### Electron affinity, ionisation energy and minimum direct gap computed for films with (100) faces

12 films with (100) faces were calculated with HSE06@PBE in GPAW. The table gives their electron affinity, ionisation energy and minimum direct gap. Structures were relaxed beforehand with PBEsol.

```
crystal	crystal structure	film	electron affinity (eV)	ionisation energy (eV)	minimum direct gap (eV)
Sn2SeS(100)	Pmn2_1	6.2 Å	4.13	5.203	1.245
Cd2HgSe2S(100)	Imm2	6.4 Å	4.12	6.112	1.996
Te8S(100)	C2	14.7 Å	3.97	4.895	0.925
AlGa2AsP2(100)	I-4m2	7.8 Å	3.90	5.713	2.384
ZnCd2SeS2(100)	Imm2	8.1 Å	3.87	6.599	2.728
ZnPbPF(100)	P4/nmm	7.9 Å	3.29	5.087	1.937
SiGe(100)	Imm2	5.9 Å, H-capped	2.92	5.108	2.190
MgSiO3(100)	C2/m	10.3 Å	2.88	7.905	5.038
PbCl2(100)	Pnma	7.5 Å	2.64	6.401	3.759
Mg5ZnO6(100)	–	13 Å, Mg at the surface	1.56	6.475	5.098
CsCNO(100)	Pnma	3.9 Å	1.15	6.860	5.708
Sr2CN2Cl2(100)	C2/m	9.5 Å	1.01	5.473	4.512
```

The electron affinity is largest for Sn2SeS(100) at 4.13 eV and smallest for Sr2CN2Cl2(100) at 1.01 eV. As a rule, the entries with larger minimum direct gaps show smaller electron affinities.

Compare AlGa2AsP2(100) with ZnPbPF(100): minimum direct gap 2.384 eV and 1.937 eV, electron affinity 3.90 eV and 3.29 eV. Here the larger minimum direct gap comes with the larger electron affinity. The same holds for ZnCd2SeS2(100) and SiGe(100). With 2.728 eV, ZnCd2SeS2(100) has a larger minimum direct gap than SiGe(100) at 2.190 eV, but its electron affinity of 3.87 eV is larger than the value of 2.92 eV found for SiGe(100). 4 entries contain sulfur. Their electron affinity averages 4.02 eV, compared with 2.42 eV for the others. MgSiO3(100) and Mg5ZnO6(100) have nearly the same minimum direct gap, 5.038 eV and 5.098 eV, but clearly different electron affinities, 2.88 eV and 1.56 eV.